The table below lists the estimated Vickers hardness and mean nearest-neighbour distance of 7 crystals that contain nitrogen, as I calculated them with MACE-MPA-0 in MACE.

| crystal | structure | estimated Vickers hardness (GPa) | mean nearest-neighbour distance (Å) |
|---|---|---|---|
| BN | wurtzite | 47.7 | 1.5600 |
| Si3Ge3N8 | C2 | 17.6 | 1.7757 |
| B6AsP2N3 | P31m | 13.9 | 1.7066 |
| AlB2PN2 | I-4m2 | 13.7 | 1.7523 |
| Ge5SnN8 | I-4 | 11.9 | 1.8782 |
| Al6AsPN4 | Cm | 10.4 | 2.0063 |
| GaInAsN | Pc | 4.0 | 2.1693 |

Crystals with a higher estimated Vickers hardness mostly have a smaller mean nearest-neighbour distance. I note Si3Ge3N8 and B6AsP2N3 as one departure from the rule. The estimated Vickers hardness of Si3Ge3N8 (17.6 GPa) is higher than that of B6AsP2N3 (13.9 GPa), and still its mean nearest-neighbour distance, 1.7757 Å, is larger than 1.7066 Å. In this table the largest mean nearest-neighbour distance belongs to GaInAsN, with 2.1693 Å, and the smallest mean nearest-neighbour distance to BN, with 1.5600 Å.